For 14 crystals of the CsCl type, the table lists longitudinal speed of sound, lattice parameter a and linear thermal expansion coefficient at 300 K as calculated at the PET-OMAD-S level in UPET.

| crystal | longitudinal speed of sound (km/s) | a (Å) | linear thermal expansion at 300 K (×10⁻⁶/K) |
|---|---|---|---|
| RbI | 2.3 | 4.35 | 43 |
| LuPd | 3.5 | 3.40 | 16 |
| TaNb | 3.8 | 3.28 | 8 |
| MgAg | 4.1 | 3.28 | 23 |
| TaMo | 4.5 | 3.19 | 7 |
| ZrZn | 4.6 | 3.29 | 10 |
| TiMo | 4.9 | 3.13 | 9 |
| WMo | 5.3 | 3.14 | 5 |
| NbMo | 5.4 | 3.19 | 6 |
| ScNi | 5.5 | 3.12 | 13 |
| GaRu | 5.5 | 2.99 | 11 |
| VMo | 5.7 | 3.04 | 7 |
| AlNi | 6.3 | 2.86 | 14 |
| AlRu | 6.5 | 2.97 | 8 |

As a rule, a higher longitudinal speed of sound goes with a smaller lattice parameter a here, with some exceptions. NbMo goes against this. Its longitudinal speed of sound is higher than that of TiMo (5.4 km/s against 4.9 km/s), yet its lattice parameter a is larger (3.19 Å against 3.13 Å).